For this exercise, 14 crystals of space group P3m1 that contain sulfur were calculated with PBE+D3(BJ) in GPAW, and the table gives their density and mean nearest-neighbour distance.

```
crystal     density (g/cm³)  mean nearest-neighbour distance (Å)
Pt2Te3S                10.1                                 2.62
GaIn3Se3S               5.2                                 2.58
Nb2TeSe2S               6.5                                 2.58
Pd2Te2SeS               7.8                                 2.58
Pt2Te2SeS              10.0                                 2.58
ZrPtSe3S                7.1                                 2.56
Ga4In4Se7S              5.2                                 2.55
Nb2W2Se7S               7.8                                 2.54
NbW3Te4S4               8.6                                 2.53
TaWSe2S2                8.4                                 2.48
Ge3SnSeS7               4.3                                 2.47
PtWTeS3                 8.5                                 2.47
W4Se3S5                 8.6                                 2.44
TaReMo2S8               6.4                                 2.41
```

Looking down the mean nearest-neighbour distance column, the largest value belongs to Pt2Te3S (2.62 Å) and the smallest to TaReMo2S8 (2.41 Å). For this set, the mean nearest-neighbour distance and the density appear to be unrelated.